Calculated maximum atomic spin moment, formation energy and band gap on the k-point mesh of crystals of four elements

Calculations with PBE+U, carried out in VASP, give the maximum atomic spin moment, formation energy and band gap on the k-point mesh of the 18 crystals of four elements listed below. A gap below 0.1 eV counts as zero.

| crystal | structure | max. spin moment of an atom (μB) | formation energy (eV/atom) | gap on the k-point mesh (eV) |
|---|---|---|---|---|
| Na2MnAlF7 | Imma | 4.67 | -3.336 | 3.9 |
| BaSr2Cr2O7 | I4/mmm | 2.27 | -2.659 | 0.0 |
| Cr2Ag6GeF18 | P321 | 2.90 | -2.134 | 0.0 |
| Ba2La2V4O11 | Cmmm | 1.86 | -3.023 | 0.8 |
| LiCoCuF6 | Cmm2 | 3.23 | -2.302 | 0.0 |
| TiTlCoO4 | Pnma | 2.74 | -2.027 | 0.0 |
| Ni3PbTeO8 | Fdd2 | 1.76 | -1.165 | 0.1 |
| Mg3FeSi2O8 | Pmc2_1 | 3.76 | -3.001 | 3.4 |
| BaLuV2O6 | Cmmm | 1.47 | -3.003 | 0.1 |
| BaCoCuF7 | C2 | 3.23 | -2.725 | 0.7 |
| KCoP2O7 | P-1 | 3.09 | -2.341 | 1.0 |
| Ba3NiIrO6 | R-3c | 1.76 | -2.242 | 0.0 |
| YV2AgO6 | Pmn2_1 | 1.02 | -2.480 | 0.7 |
| BaNbMn4O8 | P4/m | 4.09 | -2.125 | 0.0 |
| Gd2Al4Ga8Pd | P4/nbm | 6.93 | -0.366 | 0.0 |
| Eu2CdB6O12 | R-3 | 6.74 | -2.872 | 1.9 |
| Sr2VCrO6 | Fm-3m | 2.80 | -2.834 | 1.3 |
| NaTlCo2O4 | C2/m | 2.71 | -1.237 | 0.0 |

With -0.366 eV/atom, Gd2Al4Ga8Pd shows the highest formation energy of the set, whereas Na2MnAlF7, at -3.336 eV/atom, shows the lowest formation energy. On the whole, a higher formation energy goes with a smaller band gap on the k-point mesh in this table.

Compared with BaSr2Cr2O7, Ni3PbTeO8 has the higher formation energy (-1.165 eV/atom against -2.659 eV/atom). Even so, its band gap on the k-point mesh is larger: 0.1 eV against 0.0 eV. For Mg3FeSi2O8, the formation energy is -3.001 eV/atom and the band gap on the k-point mesh is 3.4 eV. For BaLuV2O6, the formation energy is nearly the same at -3.003 eV/atom, while the band gap on the k-point mesh is clearly different at 0.1 eV.

Some of these crystals exist only on paper, and calculations like these do not show which of them can be made.